**Calculated density of states near the Fermi level and volume per atom of crystals that contain tellurium**

The table below lists the density of states near the Fermi level and volume per atom of 13 crystals that contain tellurium, calculated with rev-vdW-DF2 in VASP. The mean atomic mass follows from the chemical formula, so it does not depend on the calculations. Not all of these crystals are necessarily accessible in practice. The calculations do not address this, and some exist only on paper.

| crystal | structure | mean atomic mass (u) | DOS within 0.2 eV of the Fermi level (states/eV per atom) | volume per atom (Å³) |
|---|---|---|---|---|
| Nb2Te2SeS | P3m1 | 92 | 1.17 | 23.812 |
| NbFeTe2S2 | P-6m2 | 78 | 1.10 | 20.930 |
| NbWTe2S2 | Cm | 99 | 0.73 | 21.810 |
| TiTaTe2Se2 | P3m1 | 107 | 0.68 | 24.750 |
| MoSnTe2S2 | P3m1 | 89 | 0.59 | 23.409 |
| CoAgTe4 | P2/m | 113 | 0.57 | 24.836 |
| ReWTe3Se | P3m1 | 139 | 0.56 | 24.390 |
| Ti2PtTe4Se2 | P3m1 | 107 | 0.51 | 25.154 |
| PdTe2 | P6_3/mmc | 121 | 0.49 | 25.703 |
| Hf2TiTe6 | P-3m1 | 130 | 0.39 | 28.614 |
| SnPbTeSe2 | R3m | 122 | 0.34 | 29.093 |
| InGe2SbTe5 | R3m | 113 | 0.27 | 30.177 |
| Cd2Sn2Te3Se | Pmm2 | 116 | 0.22 | 28.923 |

The table shows a tendency for the volume per atom to be smaller in crystals whose density of states near the Fermi level is higher. One counterexample is Nb2Te2SeS, whose density of states near the Fermi level of 1.17 states/eV per atom is higher than that of NbWTe2S2 (0.73 states/eV per atom). Its volume per atom of 23.812 Å³ is nevertheless larger than the 21.810 Å³ found for NbWTe2S2.

The density of states near the Fermi level ranges from 0.22 states/eV per atom for Cd2Sn2Te3Se to 1.17 states/eV per atom for Nb2Te2SeS. Averaged over the 3 crystals that contain niobium, the density of states near the Fermi level is 1.00 states/eV per atom. For the remaining crystals the mean is 0.46 states/eV per atom.